Calculations with SCAN in VASP gave the density of states near the Fermi level and Fermi velocity of the 8 crystals that contain boron listed here. The crystal structures had been relaxed with PBEsol before these calculations. Mean atomic masses were taken from the formulas and did not come from the calculations.

```
crystal  structure  mean atomic mass (u)  DOS within 0.2 eV of the Fermi level (states/eV per atom)  mean Fermi velocity (×10⁵ m/s)
NbB2        P6/mmm                 38.18                                                      0.316                             8.6
InBSb2         R3m                 92.29                                                      0.213                             4.7
TaB2        P6/mmm                 67.52                                                      0.307                             9.3
TaNbB2        Amm2                 73.87                                                      0.206                             6.3
GaBSbP        Pmm2                 58.32                                                      0.298                             8.3
VB2         P6/mmm                 24.19                                                      0.369                             5.2
InBSb2        P3m1                 92.29                                                      0.242                             5.0
MoB2        P6/mmm                 39.19                                                      0.460                             6.9
```

The calculated density of states near the Fermi level was highest for MoB2 (0.460 states/eV per atom) and lowest for TaNbB2 (0.206 states/eV per atom). As a tendency, the density of states near the Fermi level was lower for crystals with a higher mean atomic mass. InBSb2 (P3m1) was an exception when compared with TaNbB2. Its mean atomic mass was higher, 92.29 u against 73.87 u, and yet its density of states near the Fermi level was higher, 0.242 states/eV per atom against 0.206 states/eV per atom.